For 11 crystals that contain gallium we calculated the density, formation energy and band gap with LDA in CP2K 2026.2, and the table collects the results. The column with the mean atomic mass needs no calculation at all. You can read it off the formula.

| crystal | structure | density (g/cm³) | formation energy (eV/atom) | mean atomic mass (u) | band gap (eV) |
|---|---|---|---|---|---|
| Al3Ga5Sb3As5 | P3m1 | 4.976 | -0.2624 | 73.09 | 0.000 |
| AlGaInAs3 | P3m1 | 5.032 | -0.3202 | 72.72 | 0.164 |
| AlGa7Sb8 | Pmm2 | 5.549 | -0.1528 | 93.07 | 0.218 |
| Ga4SbAsP2 | Cm | 5.033 | -0.2962 | 67.19 | 0.237 |
| Ga3In2N5 | R3m | 6.598 | -0.4867 | 50.88 | 0.269 |
| Y2ScGaN4 | R-3m | 6.042 | -1.6977 | 43.56 | 0.453 |
| AlGa2SbAs2 | C2 | 5.043 | -0.2966 | 73.01 | 0.561 |
| Cs2Ga2Br3Cl3 | Fmm2 | 4.367 | -1.5922 | 75.13 | 0.603 |
| AlGaAg2Te4 | I-4 | 5.815 | -0.2733 | 102.86 | 0.667 |
| Al3GaSb2AsP | Pm | 4.249 | -0.3119 | 62.51 | 0.755 |
| Al2GaInP4 | Pmm2 | 3.578 | -0.4708 | 45.30 | 1.410 |

In general, a higher formation energy comes with a higher mean atomic mass in this table, with some exceptions. Ga4SbAsP2 and Cs2Ga2Br3Cl3 go against the trend. Ga4SbAsP2 has the higher formation energy of the two (-0.2962 eV/atom versus -1.5922 eV/atom), but its mean atomic mass of 67.19 u is lower than the 75.13 u we get for Cs2Ga2Br3Cl3. For the 7 crystals that contain aluminium, the formation energy averages -0.2983 eV/atom, compared with -1.0182 eV/atom for the remaining ones.